We use Quantum ESPRESSO with PBE+D3 to calculate the band gap and effective electron mass of 12 crystals of three elements. The table shows the results. Before these calculations, we relax the crystal structures with PBE+D3(BJ).

\begin{tabular}{lrr}
\hline
crystal & band gap (eV) & electron mass (mₑ) \\
\hline
MgZnCl4 (P2/m) & 4.4 & 0.47 \\
SbPF10 (P-1) & 4.1 & 1.25 \\
AsPF10 (P-1) & 4.0 & 1.55 \\
Mg2IBr3 (P3m1) & 3.0 & 0.29 \\
Al4Se3S (P3m1) & 1.2 & 0.76 \\
GaInS2 (P6\_3mc) & 1.0 & 0.16 \\
Sb4Se3S3 (Pmn2\_1) & 0.9 & 0.45 \\
ZnSiN2 (R3m) & 0.7 & 0.23 \\
B2PN (Cmm2) & 0.6 & 0.43 \\
In2SeS (P-3m1) & 0.6 & 0.10 \\
GaInSe2 (P6\_3mc) & 0.4 & 0.08 \\
GaInSe2 (R3m) & 0.3 & 0.07 \\
\hline
\end{tabular}

Crystals with a larger effective electron mass tend to have a larger band gap as well. B2PN does not follow this trend. Its effective electron mass is larger than that of GaInS2 (0.43 mₑ against 0.16 mₑ), but its band gap is smaller (0.6 eV against 1.0 eV). The mean band gap is 0.7 eV for the 5 crystals that contain selenium, compared with 2.5 eV for the rest of the table.